A table of density and mean nearest-neighbour distance for crystals that contain copper

Consider the 15 crystals that contain copper in the table below, whose density and mean nearest-neighbour distance have been obtained from optB88-vdW calculations run in SIESTA. Only the mean atomic mass does not stem from the calculations, since the formula already determines it.

\begin{tabular}{lrrr}
\hline
crystal & density (g/cm³) & mean atomic mass (u) & mean nearest-neighbour distance (Å) \\
\hline
InCu7O4 (C2/m) & 5.9 & 51.97 & 1.9151 \\
CuAgO (P4\_322) & 6.5 & 62.47 & 1.9353 \\
CaZnCu4O6 (Pmm2) & 5.6 & 37.97 & 1.9688 \\
VCu3SeS3 (R3m) & 4.3 & 52.09 & 2.2824 \\
VCu3Se3S (R3m) & 5.0 & 63.82 & 2.3178 \\
NaCoCuS2 (P3m1) & 4.1 & 41.92 & 2.4126 \\
Cu2HgSnSe3S (Cm) & 5.9 & 89.42 & 2.4374 \\
Ta2CuAgS6 (Cmmm) & 6.1 & 72.57 & 2.4676 \\
CoCu (P3m1) & 9.0 & 61.24 & 2.4733 \\
TaCu (C2/m) & 13.3 & 122.25 & 2.4864 \\
Cu2HgSnSe4 (I-42m) & 6.0 & 95.28 & 2.5200 \\
InCuSe2 (P-4m2) & 5.3 & 84.08 & 2.5257 \\
AlCu2Ag (R3m) & 7.6 & 65.49 & 2.5706 \\
CuAuSn2 (P3m1) & 9.5 & 124.48 & 2.7017 \\
Al5Cu2Ag5 (P3m1) & 6.8 & 66.78 & 2.7586 \\
\hline
\end{tabular}

There is a general tendency for the mean atomic mass to be higher in crystals whose mean nearest-neighbour distance is larger, even if not every pair follows it. Al5Cu2Ag5 and TaCu go against this tendency. Al5Cu2Ag5 has the larger mean nearest-neighbour distance (2.7586 Å against 2.4864 Å), yet its mean atomic mass is lower: 66.78 u against 122.25 u. Compare Ta2CuAgS6 and TaCu. Their mean nearest-neighbour distance is almost equal (2.4676 Å and 2.4864 Å), while the mean atomic mass is 72.57 u for the first and 122.25 u for the second.